The values in the table below are the degree of spin polarisation near the Fermi level and Fermi velocity of 6 crystals of the NiAs type, calculated with WC using FLEUR. The geometries come from an earlier relaxation with PBEsol, not from these calculations.

| crystal | degree of spin polarisation (%) | mean Fermi velocity (×10⁵ m/s) |
|---|---|---|
| FeSb | 35.1 | 3.38 |
| FeAs | 31.2 | 3.37 |
| CrSb | 24.6 | 4.50 |
| MnAs | 16.2 | 3.31 |
| FeSi | 13.5 | 3.21 |
| MnBi | 3.6 | 5.25 |

Between the degree of spin polarisation near the Fermi level and the Fermi velocity I can see no clear relation in this table. FeSb comes out with the highest degree of spin polarisation near the Fermi level in the table (35.1 %), and MnBi with the lowest degree of spin polarisation near the Fermi level (3.6 %). The 3 crystals that contain iron have a mean degree of spin polarisation near the Fermi level of 26.6 %, while the others average 14.8 %.